**Table of films that contain calcium with mean nearest-neighbour distance and surface energy**

The table lists mean nearest-neighbour distance and surface energy for 8 films that contain calcium. We compute all values with PET-MAD-S 1.6 in UPET.

| crystal | crystal structure | film | mean nearest-neighbour distance (Å) | surface energy (J/m²) |
|---|---|---|---|---|
| CaPdBN(100) | P4/nmm | 5.6 Å | 1.824 | 1.36 |
| CaF2(010) | Pmc2_1 | 4.2 Å | 2.182 | 0.72 |
| CaCdF4(11-20) | R-3m | 5.7 Å | 2.276 | 0.77 |
| CaCuP(11-20) | P6_3/mmc | 6.1 Å | 2.447 | 1.32 |
| CaZnBiF(100) | P4/nmm | 8.4 Å | 2.450 | 0.44 |
| CaBr2(001) | Pnnm | 6.5 Å | 2.800 | 0.44 |
| CaBi2(001) | Cmcm | 4.5 Å | 3.078 | 0.49 |
| CaTe(110) | rock salt | 20.0 Å | 3.140 | 0.70 |

We see a general tendency for a larger mean nearest-neighbour distance to go with a lower surface energy. Compare CaTe(110) with CaZnBiF(100): the mean nearest-neighbour distance of CaTe(110) is larger (3.140 Å against 2.450 Å), and still its surface energy is higher, at 0.70 J/m² against 0.44 J/m². CaCuP(11-20) matches CaZnBiF(100) closely in mean nearest-neighbour distance (2.447 Å against 2.450 Å) but not in surface energy, where it has 1.32 J/m² against 0.44 J/m².